The following values of Young's modulus, lattice parameter a and minimum optical phonon frequency were calculated for 6 crystals of space group I4/m with EAM, using LAMMPS 22 Jul 2025.

| crystal | Young's modulus (GPa) | a (Å) | min. optical phonon at Γ (cm⁻¹) |
|---|---|---|---|
| AgW4 | 312.07 | 7.2188 | 121.8 |
| Ni2CuPt12 | 201.14 | 6.0672 | 82.8 |
| AlPt4 | 169.26 | 6.1938 | 91.8 |
| Al4Pt | 123.57 | 6.2626 | 135.4 |
| Pd4W | 98.57 | 6.2450 | 109.1 |
| Ag4Mo | 89.05 | 6.4637 | 103.0 |

The minimum optical phonon frequency and the lattice parameter a generally rise together across the table. The tendency does not hold for Al4Pt and AgW4. Although Al4Pt has the higher minimum optical phonon frequency, 135.4 cm⁻¹ compared with 121.8 cm⁻¹, its lattice parameter a of 6.2626 Å is smaller than the 7.2188 Å of AgW4.